**Calculated values of electron affinity, band gap and ionisation energy for single layers that contain nitrogen**

In the following table you will find 11 single layers that contain nitrogen together with their electron affinity, band gap and ionisation energy. All of these numbers were calculated with HSE06@PBE in GPAW. For the structures themselves I relied on a prior relaxation with PBEsol.

\begin{tabular}{lrrr}
\hline
crystal & electron affinity (eV) & band gap (eV) & ionisation energy (eV) \\
\hline
AlB3N4 & 1.283 & 5.13 & 6.41 \\
AlBN2 & 1.680 & 4.60 & 6.28 \\
Al3BN4 & 2.072 & 4.15 & 6.22 \\
AlN & 2.141 & 4.08 & 6.22 \\
GaN & 2.631 & 3.57 & 6.20 \\
B3PN2 & 2.097 & 2.96 & 5.06 \\
ZrBrN & 4.039 & 2.85 & 6.89 \\
Al3P2N & 2.522 & 2.71 & 5.23 \\
Ga3P2N & 3.175 & 2.17 & 5.34 \\
ZrIN & 3.816 & 1.71 & 5.53 \\
B3P2N & 3.116 & 1.52 & 4.63 \\
\hline
\end{tabular}

The largest electron affinity in the table belongs to ZrBrN, at 4.039 eV, and the smallest to AlB3N4, at 1.283 eV. A larger electron affinity usually goes with a smaller band gap here. The tendency does not hold for ZrBrN and B3P2N. The electron affinity of ZrBrN is 4.039 eV and that of B3P2N is 3.116 eV, but the band gap of ZrBrN, 2.85 eV, is larger than the 1.52 eV of B3P2N.